# A table of density, mean nearest-neighbour distance, band gap and formation energy for crystals of 5 elements

Each row of the table is one of 10 crystals of 5 elements, and the columns give the density, mean nearest-neighbour distance, band gap and formation energy. These numbers were not measured but calculated, with PBE in Quantum ESPRESSO.

| crystal | structure | density (g/cm³) | mean nearest-neighbour distance (Å) | band gap (eV) | formation energy (eV/atom) |
|---|---|---|---|---|---|
| Ca8SbAsP2I4 | P-1 | 3.561 | 3.01 | 1.270 | −1.426 |
| K2Na2Pb2P3N | Fmm2 | 3.631 | 2.63 | 0.000 | 0.088 |
| ZrHfTiSiO8 | Pmm2 | 3.659 | 1.85 | 2.979 | −3.037 |
| Al4Ga4As3PN4 | R3m | 4.311 | 2.07 | 0.000 | −0.259 |
| Al2Ga2Sb2AsP | Pm | 4.337 | 2.49 | 0.000 | −0.255 |
| Ti8VAlC3N3 | P3m1 | 4.817 | 2.20 | 0.000 | −1.067 |
| BaNaSrClO6 | F-43m | 4.891 | 2.00 | 0.824 | −1.209 |
| BaCaYAsO6 | F-43m | 5.329 | 2.11 | 3.505 | −2.485 |
| Lu2TaNbSi4O16 | P-4m2 | 6.279 | 1.72 | 2.748 | −2.936 |
| Zr4HfTi2WN8 | I4/mmm | 8.617 | 2.24 | 0.000 | −1.485 |

The crystal with the highest formation energy is K2Na2Pb2P3N (0.088 eV/atom), and the one with the lowest formation energy is ZrHfTiSiO8 (−3.037 eV/atom). As a rule, crystals with a higher formation energy have a smaller band gap, though the rule does not hold in every case. BaNaSrClO6 does not follow this pattern. Its formation energy of −1.209 eV/atom is higher than the −1.485 eV/atom of Zr4HfTi2WN8, yet its band gap, 0.824 eV, is larger than that of Zr4HfTi2WN8 (0.000 eV). If we pick out the 4 crystals that contain oxygen, their mean formation energy comes to −2.417 eV/atom. The others have a mean formation energy of −0.734 eV/atom.